For 15 films that contain phosphorus, ionisation energy and minimum direct gap were calculated with HSE06@PBE using GPAW 26.7.0. The results are listed below. Before the calculations, each structure was relaxed with PBEsol.

\begin{tabular}{lrrrr}
\hline
crystal & crystal structure & film & ionisation energy (eV) & minimum direct gap (eV) \\
\hline
BaNaP(10-10) & P-62m & 13.6 Å & 2.814 & 1.19 \\
Ga4Sb2AsP(010) & Cm & 6.2 Å & 5.175 & 0.95 \\
Al2BP3(100) & I-4m2 & 7.2 Å & 5.528 & 1.84 \\
Ga4InAs2P3(010) & Cm & 7.9 Å & 5.552 & 2.04 \\
Al2GaIn2P5(010) & Cm & 4.0 Å & 6.133 & 2.86 \\
Ga4SbAsP2(010) & Cm & 4.0 Å & 5.622 & 2.39 \\
AlP(110) & zinc blende & 11.6 Å & 6.210 & 2.44 \\
Al3SbAsP(010) & Cm & 4.1 Å & 5.972 & 2.64 \\
InP(110) & zinc blende & 22.8 Å & 5.555 & 1.59 \\
BaSrPI(11-20) & R3m & 6.9 Å & 3.464 & 1.46 \\
AlGaInP3(010) & Imm2 & 5.9 Å & 5.756 & 1.47 \\
Cd2PI(11-20) & P3m1 & 8.7 Å & 5.728 & 2.11 \\
In2AsP(11-20) & P3m1 & 8.4 Å & 5.582 & 1.89 \\
GaInP2(110) & I-42d & 4.0 Å & 5.920 & 2.73 \\
Ga5InP6(010) & Cm & 17.5 Å & 5.716 & 2.17 \\
\hline
\end{tabular}

The highest ionisation energy in the table belongs to AlP(110) at 6.210 eV, the lowest to BaNaP(10-10) at 2.814 eV. The table shows a tendency for minimum direct gap to be larger where ionisation energy is higher. AlGaInP3(010) and Ga4InAs2P3(010) do not fit this pattern. Ionisation energy is higher for AlGaInP3(010) (5.756 eV against 5.552 eV), while its minimum direct gap is smaller (1.47 eV against 2.04 eV). The same deviation appears for AlP(110) and GaInP2(110). With 6.210 eV against 5.920 eV, the ionisation energy of AlP(110) is higher. Its minimum direct gap, 2.44 eV, is nevertheless smaller than that of GaInP2(110), 2.73 eV. Ga4SbAsP2(010) and InP(110) have nearly the same ionisation energy, 5.622 eV and 5.555 eV, but clearly different minimum direct gap: 2.39 eV against 1.59 eV.